This table reports calculated band gaps for 6 crystals of two elements. The calculations were made with GAM in VASP. I took the structures from an earlier relaxation with HSE06+D3. I obtained the mean atomic mass from the formula, not from the calculations.

<table>
<tr><th>crystal</th><th>structure</th><th>mean atomic mass (u)</th><th>band gap (eV)</th></tr>
<tr><td>AuCl3</td><td>P2_1/c</td><td>75.83</td><td>1.354</td></tr>
<tr><td>HfS2</td><td>CdI2 type</td><td>80.87</td><td>1.381</td></tr>
<tr><td>CO2</td><td>rutile</td><td>14.67</td><td>6.498</td></tr>
<tr><td>CO2</td><td>P4_2/mnm</td><td>14.67</td><td>6.498</td></tr>
<tr><td>CO2</td><td>Cmce</td><td>14.67</td><td>6.522</td></tr>
<tr><td>CO2</td><td>Pbcn</td><td>14.67</td><td>6.531</td></tr>
</table>

Crystals with a larger band gap mostly have a lower mean atomic mass. Compared with AuCl3, HfS2 has a larger band gap, 1.381 eV against 1.354 eV. Its mean atomic mass, however, is higher: 80.87 u for HfS2 and 75.83 u for AuCl3. The band gap is largest for CO2 (Pbcn) and smallest for AuCl3, with values of 6.531 eV and 1.354 eV.